Isotopically pure lattice thermal conductivity at 300 K, mean nearest-neighbour distance and minimum optical phonon frequency of crystals of space group I-4

Below are r2SCAN values of isotopically pure lattice thermal conductivity at 300 K, mean nearest-neighbour distance and minimum optical phonon frequency for 12 crystals of space group I-4, obtained with the unnamed plane-wave code. Unlike the other columns, the mean atomic mass is fixed by the formula alone.

\begin{tabular}{lrrrr}
\hline
crystal & lattice thermal conductivity at 300 K, single isotopes (W/(m K)) & mean atomic mass (u) & mean nearest-neighbour distance (Å) & min. optical phonon at Γ (cm⁻¹) \\
\hline
ZnAg2GeTe4 & 1.5 & 108.02 & 2.6675 & 28 \\
Al2CuAgTe4 & 3.9 & 91.97 & 2.6318 & 45 \\
Al4GaAs5 & 47.2 & 55.23 & 2.4570 & 109 \\
Cu2ZnSnSe4 & 7.1 & 78.38 & 2.4400 & 61 \\
ZnCu2GeSe4 & 6.3 & 72.62 & 2.4059 & 62 \\
HfSnS4 & 1.3 & 70.91 & 2.3994 & 71 \\
Al4GaP5 & 44.1 & 33.25 & 2.3696 & 143 \\
GaCuHg2S4 & 1.2 & 82.84 & 2.3628 & 36 \\
ZnCu2PbS4 & 6.3 & 65.99 & 2.3349 & 73 \\
Cu2ZnSnS4 & 9.7 & 54.93 & 2.3223 & 77 \\
HfTiGe2O8 & 6.1 & 41.63 & 1.8196 & 151 \\
Zr2SiGeO8 & 12.1 & 34.26 & 1.7825 & 169 \\
\hline
\end{tabular}

A higher mean atomic mass tends to go with a lower isotopically pure lattice thermal conductivity at 300 K. Cu2ZnSnSe4 and HfTiGe2O8 run against this trend. The mean atomic mass of Cu2ZnSnSe4 is higher (78.38 u against 41.63 u), but its isotopically pure lattice thermal conductivity at 300 K is higher (7.1 W/(m K) against 6.1 W/(m K)). The mean isotopically pure lattice thermal conductivity at 300 K is 31.7 W/(m K) for the 3 crystals that contain aluminium and 5.7 W/(m K) for all others. The isotopically pure lattice thermal conductivity at 300 K is highest for Al4GaAs5, at 47.2 W/(m K), and lowest for GaCuHg2S4, at 1.2 W/(m K). Despite similar mean atomic masses, 55.23 u and 54.93 u, the isotopically pure lattice thermal conductivity at 300 K of Al4GaAs5 (47.2 W/(m K)) differs clearly from that of Cu2ZnSnS4 (9.7 W/(m K)).